The following 7 films with (100) faces that contain oxygen were calculated with PBEsol in GPAW, and the table reports their mean nearest-neighbour distance, maximum atomic spin moment, work function and density of states near the Fermi level.

| crystal | crystal structure | film | mean nearest-neighbour distance (Å) | max. spin moment of an atom (μB) | work function (eV) | DOS within 0.2 eV of the Fermi level (states/eV per atom) |
|---|---|---|---|---|---|---|
| V5Se2O8(100) | – | 11 Å, Se at the surface | 1.918 | 1.28 | 5.176 | 0.47 |
| V5S2O8(100) | – | 11 Å, S at the surface | 1.901 | 1.24 | 5.839 | 0.47 |
| TiNbO4(100) | I-4m2 | 3.9 Å | 1.863 | 0.00 | 3.986 | 0.39 |
| VO2(100) | – | 11 Å, O at the surface | 1.846 | 1.23 | 5.750 | 0.46 |
| VMnO4(100) | Cmmm | 9.4 Å | 1.836 | 2.71 | 6.350 | 0.33 |
| CrO2(100) | P4_2/mnm | 8.8 Å | 1.826 | 2.13 | 6.008 | 0.37 |
| TiVO4(100) | I-4m2 | 3.7 Å | 1.804 | 0.50 | 4.729 | 0.56 |

Of all entries, VMnO4(100) shows the largest maximum atomic spin moment (2.71 μB). At the other end stands TiNbO4(100), with 0.00 μB. Crystals with a larger maximum atomic spin moment tend to have a larger work function as well, although the trend is not without exceptions. The trend does not hold for V5Se2O8(100) and V5S2O8(100). Although the maximum atomic spin moment of V5Se2O8(100) is larger (1.28 μB compared with 1.24 μB), its work function of 5.176 eV is smaller than the 5.839 eV of V5S2O8(100).